**Minimum direct gaps of crystals that contain lead**

This entry collects minimum direct gaps of 19 crystals that contain lead. We calculated everything with HSE06@PBE, using GPAW 26.7.0. The structures used here were relaxed with r2SCAN first. The column for mean atomic mass is just taken from the formula, no calculation involved.

| crystal | mean atomic mass (u) | minimum direct gap (eV) |
|---|---|---|
| Pb8Se5S3 (P2/m) | 134.29 | 0.720 |
| Pb2SeS (C2/m) | 131.36 | 0.770 |
| Pb4Te2SeS (C2/m) | 149.38 | 0.944 |
| K2PbBr6 (P4/mnc) | 84.98 | 1.538 |
| Zn4Cd2SnPbTe8 (Pm) | 114.57 | 1.768 |
| CdPbSe2 (P6_3mc) | 119.39 | 1.858 |
| Ag2GePbSe4 (Ama2) | 101.43 | 1.862 |
| TlPbI2Br (Pmmm) | 149.06 | 1.950 |
| NaPb2BiO6 (P4mm) | 74.24 | 2.086 |
| AgPbI3 (Cmcm) | 139.15 | 2.742 |
| SrPbO3 (P6_3mc) | 68.56 | 2.895 |
| K2SnPbF6 (P4/mmm) | 51.81 | 2.928 |
| BaSn2PbO6 (Pmm2) | 67.79 | 3.407 |
| RbPbBr3 (Pnma) | 106.48 | 3.729 |
| SnPbCl2F2 (P4mm) | 72.47 | 4.150 |
| SrZrSnPbO6 (F-43m) | 60.07 | 4.783 |
| CaHf2PbO6 (I-42m) | 70.03 | 4.835 |
| BaZr2PbO6 (Pmm2) | 62.30 | 4.909 |
| SnPbB2O6 (R-3) | 44.35 | 5.482 |

- On the whole, crystals with a larger minimum direct gap have a lower mean atomic mass, though not every pair follows this.
- Not every pair follows it. For AgPbI3 the minimum direct gap is 2.742 eV and for K2PbBr6 it is 1.538 eV, but the mean atomic mass of AgPbI3 (139.15 u) is higher than that of K2PbBr6 (84.98 u).
- SnPbB2O6 comes out with the largest minimum direct gap, 5.482 eV. The smallest minimum direct gap belongs to Pb8Se5S3, at 0.720 eV.